## Calculated lattice parameter b, lattice parameter c, product of resistivity and mean free path and Fermi velocity for crystals of space group Cmm2

All values in this table were calculated with PBEsol, using VASP. It covers the lattice parameter b, lattice parameter c, product of resistivity and mean free path and Fermi velocity of 6 crystals of space group Cmm2.

| crystal | b (Å) | c (Å) | resistivity × mean free path (×10⁻¹⁶ Ω m²) | mean Fermi velocity (×10⁵ m/s) |
|---|---|---|---|---|
| TiTaW2 | 4.5371 | 9.010 | 6.7 | 3.6 |
| TiTaMo2 | 4.5644 | 8.862 | 6.7 | 3.7 |
| TaNbW2 | 4.5567 | 9.074 | 7.4 | 5.9 |
| TaNbMo2 | 4.5724 | 8.980 | 7.2 | 6.2 |
| TaWMo2 | 4.5069 | 8.933 | 9.0 | 7.1 |
| TaW2Mo | 4.5142 | 8.956 | 9.4 | 7.4 |

In most cases, the crystals with the larger product of resistivity and mean free path also showed the higher Fermi velocity. Against the tendency, TaNbW2 shows a larger product of resistivity and mean free path than TaNbMo2 (7.4 ×10⁻¹⁶ Ω m² vs. 7.2 ×10⁻¹⁶ Ω m²), while its Fermi velocity is lower (5.9 ×10⁵ m/s vs. 6.2 ×10⁵ m/s).